# A look at formation energy and net spin moment per atom in crystals that contain silver

For 16 crystals that contain silver, we calculated the formation energy and net spin moment per atom. The calculations used PBE and were carried out in VASP 6.6.1.

| crystal | structure | formation energy (eV/atom) | net moment per atom (μB) |
|---|---|---|---|
| V6ZnAg6 | R-3m | 0.477 | 0.00 |
| NiAgRu | Fmm2 | 0.432 | 0.44 |
| Co2AgSn | Heusler | 0.223 | 0.40 |
| Co3Ag5Ru2 | P-6m2 | 0.202 | 0.43 |
| CrAgAu | Cmcm | 0.164 | 0.00 |
| Nb3CoAgMo3 | R3 | 0.153 | 0.17 |
| MnAg7As4 | P-42m | 0.125 | 0.25 |
| Fe3CoAg4Pt4 | Pmm2 | 0.081 | 1.06 |
| Mg2Ni4Ag6B | Fd-3m | 0.023 | 0.00 |
| CaNi9Ag2 | P6_3/mmc | 0.019 | 0.29 |
| VAg2Ir5B2 | P4/mbm | 0.003 | 0.00 |
| Al7Co4Ag3 | P3m1 | -0.065 | 0.23 |
| CoAgAu2Sn4 | P2/m | -0.092 | 0.08 |
| ZrCrAgSe4 | P2/m | -0.762 | 0.43 |
| Mn2AlAgO6 | P4/mmm | -1.192 | 0.60 |
| AlCoAgO3 | Imm2 | -1.366 | 0.50 |

For this set of crystals, the formation energy does not track the net spin moment per atom.